# Computed lattice parameter a and maximum zone-centre phonon frequency without LO shift across crystals of space group P3m1 that contain nitrogen

Here we compare lattice parameter a and maximum zone-centre phonon frequency without LO shift for 16 crystals of space group P3m1 that contain nitrogen. The values come from calculations with r2SCAN, run in the unnamed code. The formula fixes the mean atomic mass. It is not an output of the calculations.

```
crystal     a (Å)  mean atomic mass (u)  max. phonon at Γ, no LO shift (cm⁻¹)
TaWN       3.0265                   126                                 525.5
HfMoN      3.1441                    96                                 556.3
InSbAsN    4.1250                    81                                 459.3
Hf2TiC2N   3.1950                    74                                 673.0
ZrMoN      3.1730                    67                                 539.6
GaIn3AsN3  3.5911                    66                                 553.2
Ga2BiN3    3.2910                    65                                 623.5
ScIn3N4    3.5444                    56                                 626.3
TiMoN      3.0011                    53                                 583.6
In3BN4     3.3527                    51                                1179.3
TiRu2MoN4  2.9025                    50                                 627.5
AlGaAsN    3.5826                    46                                 676.1
Sc2GaInN4  3.4634                    41                                 672.8
YAlGaN3    3.1349                    38                                 681.5
AlGaAs2N4  3.1032                    38                                 857.4
Al5GaN6    3.1189                    24                                 878.3
```

At the top of the range is In3BN4, with the highest maximum zone-centre phonon frequency without LO shift: 1179.3 cm⁻¹. At the bottom is InSbAsN, with 459.3 cm⁻¹. As a rule, a higher mean atomic mass goes with a lower maximum zone-centre phonon frequency without LO shift. Some crystals may not follow it. Take Hf2TiC2N and TiMoN. Hf2TiC2N has the higher mean atomic mass, 74 u against 53 u. But its maximum zone-centre phonon frequency without LO shift is higher, 673.0 cm⁻¹ against 583.6 cm⁻¹. Look also at In3BN4 and Sc2GaInN4. With 51 u, In3BN4 has the higher mean atomic mass of the two, while Sc2GaInN4 has 41 u. In maximum zone-centre phonon frequency without LO shift, though, In3BN4 comes out higher, with 1179.3 cm⁻¹ against 672.8 cm⁻¹ for Sc2GaInN4.